Calculated effective hole mass and mean nearest-neighbour distance of crystals that contain magnesium

The table below lists the effective hole mass and mean nearest-neighbour distance of 15 crystals that contain magnesium, all calculated with WC in SIESTA 5.4.2.

| crystal | structure | hole mass (mₑ) | mean nearest-neighbour distance (Å) |
|---|---|---|---|
| CaMg2Sb2 | P-3m1 | 0.2 | 2.93 |
| Mg8SiGe3 | Pm-3m | 0.2 | 2.76 |
| Mg3Pb3Se2S4 | Cm | 0.5 | 2.74 |
| MgZn5Te3Se3 | P3m1 | 0.3 | 2.54 |
| Mg3HgSeS3 | P3m1 | 0.4 | 2.49 |
| Mg8Se3S5 | P3m1 | 0.8 | 2.49 |
| Mg3CdS4 | Cm | 0.6 | 2.48 |
| MgS | P6_3mc | 0.7 | 2.47 |
| MgZnS2 | P3m1 | 0.5 | 2.37 |
| Mg2Ag2CS | P4mm | 0.3 | 2.25 |
| MgZn5O6 | P-3m1 | 1.1 | 2.12 |
| MgHgO2 | R-3m | 1.3 | 2.02 |
| MgGe3O4 | P2_1/m | 1.0 | 1.98 |
| MgCu2O4 | I4_1/a | 2.8 | 1.89 |
| MgCO3 | R-3c | 2.9 | 1.46 |

Taking the 5 crystals that contain oxygen as one group, we find a mean effective hole mass of 1.8 mₑ, and for all other crystals 0.5 mₑ. The effective hole mass and the mean nearest-neighbour distance tend to move in opposite directions: where the effective hole mass is larger, the mean nearest-neighbour distance is usually smaller. One exception is Mg8Se3S5 compared with Mg2Ag2CS. Its effective hole mass of 0.8 mₑ exceeds the 0.3 mₑ of Mg2Ag2CS, while its mean nearest-neighbour distance of 2.49 Å is larger than the 2.25 Å of Mg2Ag2CS.